The following table gathers calculated values of the ionisation energy and minimum direct gap for 17 films that contain gallium. All of them come from PBE+D3(BJ) calculations carried out in CP2K 2026.2. All structures were first relaxed with PBEsol and then used as they were.

| crystal | crystal structure | film | ionisation energy (eV) | minimum direct gap (eV) |
|---|---|---|---|---|
| Ga4InSbAs4(11-20) | R3m | 8.3 Å | 4.69 | 1.067 |
| GaIn2As3(100) | I-4m2 | 8.4 Å | 4.82 | 0.862 |
| AlGa2As3(010) | Imm2 | 6.0 Å | 5.17 | 0.767 |
| GaInSbP(11-20) | R3m | 4.2 Å | 5.19 | 1.618 |
| GaP(110) | zinc blende | 17.3 Å | 5.30 | 1.719 |
| Ga3AsP2(010) | Cm | 5.8 Å | 5.32 | 0.655 |
| AlGa4AsP4(100) | Imm2 | 7.8 Å | 5.40 | 1.671 |
| AlGaB2N4(010) | Cm | 4.2 Å | 5.46 | 1.542 |
| GaIn2N3(11-20) | P3m1 | 3.4 Å | 5.49 | 1.523 |
| GaAlN2(11-20) | P3m1 | 4.7 Å | 5.49 | 1.674 |
| AlGaInP3(010) | Imm2 | 4.0 Å | 5.56 | 1.731 |
| Al2GaInN4(010) | Cm | 6.4 Å | 5.64 | 1.674 |
| AlGa4P5(100) | I-4m2 | 3.9 Å | 5.70 | 2.044 |
| InGaZnO4(11-20) | R3m | 5.0 Å | 5.83 | 1.217 |
| LiGaS2(100) | Pna2_1 | 16.4 Å | 6.09 | 2.434 |
| LuGaO3(001) | C2/m | 6.0 Å | 6.42 | 2.023 |
| AlGaO3(11-20) | R3c | 7.3 Å | 7.14 | 2.260 |

In this set, no crystal exceeds AlGaO3(11-20) in ionisation energy (7.14 eV), and none falls below Ga4InSbAs4(11-20) (4.69 eV). On the whole, the ionisation energy is higher in crystals whose minimum direct gap is larger, although not in every case.

One exception is GaP(110): its minimum direct gap of 1.719 eV is larger than that of InGaZnO4(11-20) (1.217 eV), but its ionisation energy, 5.30 eV, is lower than the 5.83 eV of InGaZnO4(11-20). The 3 crystals that contain oxygen have a mean ionisation energy of 6.46 eV, the others one of 5.38 eV.